Below are 13 nitrogen vacancies. Their defect formation energy and outward shift of the neighbours come from PBEsol calculations carried out in VASP.

```
crystal	crystal structure	defect	defect formation energy (eV)	mean outward shift of neighbours (Å)
Sr3GaN3	P6_3/m	N vacancy, cell of 27 atoms	1.7	-0.078
ScAl2GaN4	P3m1	N vacancy (next to 3 Ga and 1 Sc), cell of 31 atoms	3.0	-0.077
SiGe5N8	R-3m	N vacancy (next to 4 Ge), cell of 27 atoms	2.8	-0.024
GaIn2N3	Pm	N vacancy (site 4 of 6), cell of 23 atoms	2.0	-0.013
Sc2Al3InN6	Cm	N vacancy (next to 2 Al, 2 In and 2 Sc), cell of 35 atoms	2.9	0.018
GaAlN2	P4/mmm	N vacancy (next to 4 Al and 2 Ga), +0.8% biaxial strain in the (001) plane, cell of 31 atoms	4.2	0.026
Hf2NbN3	Immm	N vacancy (site 1 of 2), cell of 29 atoms	3.1	0.028
In3AsPN	Imm2	N vacancy, cell of 29 atoms	0.5	0.049
HfTi2CN2	P3m1	N vacancy (next to 3 Hf and 3 Ti), cell of 23 atoms	3.2	0.058
Zr3HfN4	C2/m	N vacancy (next to 2 Hf and 4 Zr), cell of 31 atoms	3.5	0.058
ZrTiN2	R-3m	N vacancy, cell of 27 atoms	3.1	0.086
Ti3CN2	I4/mmm	N vacancy, cell of 29 atoms	2.8	0.098
AlIn2N3	Imm2	N vacancy (next to 1 Al), cell of 29 atoms	2.3	0.210
```

The outward shift of the neighbours ranges from -0.078 Å for the N vacancy in Sr3GaN3 to 0.210 Å for the N vacancy in AlIn2N3. Knowing the defect formation energy of a crystal in this table says little about its outward shift of the neighbours.

The defects are neutral, and their energies refer to atoms exchanged with the pure elements.